# Calculated effective electron mass, band gap and effective hole mass across crystals of four elements

This table gives the effective electron mass, band gap and effective hole mass of 13 crystals of four elements. Every value was computed with TASK using GPAW. Relaxation of the structures had been done with HSE06 ahead of these runs.

```
crystal     structure  electron mass (mₑ)  band gap (eV)  hole mass (mₑ)
SrMnTeO6         P312               2.217          2.386            2.87
AlCd2AgS4       I-42m               0.256          2.752            1.49
HfCdCu2S4       I-42m               0.705          1.700            1.40
Au2SiPbS4        I222               0.775          2.688            0.82
KMg4As2P       P4/mmm               0.382          2.182            0.70
CaAu2SiS4        I222               0.345          2.698            0.67
SrAu2SiS4        I222               0.355          2.486            0.66
YScAg2S4         Cmm2               0.873          1.675            0.65
MgZn2CdS4       I-42m               0.270          3.747            0.57
GaInCu2S4       I-42m               0.203          1.080            0.55
AlGaCu2Se4        I-4               0.178          1.528            0.54
CaMgPb2P4         I-4               0.288          1.324            0.49
CdCu2SnS4       I-42m               0.174          0.825            0.42
```

Crystals with a larger effective hole mass mostly have a larger effective electron mass as well, though not without exceptions. AlCd2AgS4 and YScAg2S4 run against this tendency: AlCd2AgS4 has the larger effective hole mass of the two (1.49 mₑ against 0.65 mₑ), yet its effective electron mass is smaller (0.256 mₑ against 0.873 mₑ). Among all entries, SrMnTeO6 shows the largest effective hole mass (2.87 mₑ) and CdCu2SnS4 the smallest (0.42 mₑ).